# Computed Debye temperature, Young's modulus and density of some crystals of four elements

Using SevenNet, the Debye temperature, Young's modulus and density of 10 crystals of four elements were calculated with SevenNet-0. The results are set out in the table below.

```
crystal             elastic Debye temperature (K)  Young's modulus (GPa)  density (g/cm³)
Ta3Nb3As2P4 (Imm2)                            340                    164             9.03
Sn4BiSb3O14 (R-3m)                            425                    172             7.00
NbVAg2O6 (Fm-3m)                              432                    149             6.27
Zr2HfTiSe8 (P-4m2)                            201                     51             6.20
K2TaNbO6 (P4/mmm)                             609                    266             5.62
Ba2NaRuO6 (Fm-3m)                             340                     92             5.62
MgCd4Se2S3 (Cm)                               251                     65             5.62
TiCu4GeSe6 (Cm)                               186                     35             5.27
K3TaNb2O9 (Cm)                                322                     75             5.16
Mg4Zn4Se3S5 (R3m)                             302                     60             3.42
```

By and large, Young's modulus and Debye temperature rise together in this table, with a higher Young's modulus usually meaning a higher Debye temperature. The tendency has exceptions. One is Ta3Nb3As2P4, which has a higher Young's modulus than NbVAg2O6 (164 GPa against 149 GPa) but a Debye temperature of 340 K, lower than the 432 K of NbVAg2O6. The highest Debye temperature in the table belongs to K2TaNbO6, at 609 K, and the lowest to TiCu4GeSe6, at 186 K. Averaged over the 4 crystals that contain selenium, the Debye temperature is 235 K. Over the remaining crystals it is 411 K.